Table of maximum atomic spin moment and maximum gap near the Fermi level: point defects in crystals that contain hydrogen

The maximum atomic spin moment and maximum gap near the Fermi level below were calculated for 6 point defects in crystals that contain hydrogen with r2SCAN, using the unnamed plane-wave code. Structural relaxation used a different method, PBE.

```
crystal    crystal structure                                                            defect  max. spin moment of an atom (μB)  max. gap near the Fermi level (eV)
RbNaH2O2                  Pm  P-doped, +1% biaxial strain in the (001) plane, cell of 36 atoms                               0.1                                1.46
AgHF2                   R-3m                                         S-doped, cell of 32 atoms                               0.1                                1.56
Y2P3H6F3                P321                                       H vacancy, cell of 41 atoms                               0.1                                1.77
Al2P3H3O9             P6_3/m                                        Cl-doped, cell of 34 atoms                               0.1                                2.46
KNaH2S2                   Pm                         H vacancy (site 2 of 2), cell of 35 atoms                               0.7                                2.77
Sc2P3H3O9             P6_3/m                                      Sc vacancy, cell of 33 atoms                               0.4                                4.49
```

By and large, the crystals with the larger maximum atomic spin moment are also those with the larger maximum gap near the Fermi level. Compare the H vacancy in KNaH2S2 with the Sc vacancy in Sc2P3H3O9. With 0.7 μB, the H vacancy in KNaH2S2 has the larger maximum atomic spin moment (against 0.4 μB), yet its maximum gap near the Fermi level of 2.77 eV is smaller than the 4.49 eV of the Sc vacancy in Sc2P3H3O9.